Crystals of space group R3m: band gaps

We ran WC calculations in Elk 10.4.9 for 10 crystals of space group R3m. The table shows the resulting band gaps. Before these calculations, the structures were relaxed with a different method, r2SCAN. The mean atomic mass is not a calculated result. It follows from the formula.

```
crystal	mean atomic mass (u)	band gap (eV)
In2SbAs	106.6	0.00
KNbO3	36.0	2.29
CuSiSbS	61.4	0.21
In2AsP	83.9	0.00
AlInAsP	61.9	1.08
BiSb	165.4	0.00
KNbS3	45.6	0.48
CoNiPt2Si2	94.0	0.00
HfNbCN	74.4	0.00
KNbSe3	73.8	0.15
```

Compare the mean atomic mass and band gap columns. Mostly, where the mean atomic mass is higher, the band gap is smaller. Take AlInAsP and CuSiSbS. The mean atomic mass of AlInAsP is higher (61.9 u vs. 61.4 u), but its band gap is larger (1.08 eV vs. 0.21 eV). This goes against the trend. Down one group, with all else fixed: KNbO3 2.29 eV, KNbS3 0.48 eV, KNbSe3 0.15 eV. The band gap decreases at each step.